Calculated band gap, volume per atom and elastic constant C44 for crystals with the cubic perovskite structure

For 6 crystals with the cubic perovskite structure the calculated band gap, volume per atom and elastic constant C44 are given below. The calculations used PBE+U and were run in SIESTA 5.4.2.

| crystal | band gap (eV) | volume per atom (Å³) | C44 (GPa) |
|---|---|---|---|
| MgTiO3 | 1.510 | 11.52 | 73 |
| SrHfO3 | 3.672 | 14.24 | 83 |
| CsMgF3 | 6.688 | 15.24 | 45 |
| CsMnF3 | 3.576 | 16.69 | 33 |
| CsCdF3 | 3.349 | 18.42 | 24 |
| CsCaF3 | 6.998 | 18.81 | 21 |

Crystals with a larger volume per atom tend to have a lower elastic constant C44, though not in every case. For SrHfO3 and MgTiO3 the order is different: SrHfO3 has the larger volume per atom (14.24 Å³ versus 11.52 Å³), while its elastic constant C44 (83 GPa) is higher than that of MgTiO3 (73 GPa). SrHfO3 has the highest elastic constant C44 here, at 83 GPa, and CsCaF3 the lowest, at 21 GPa.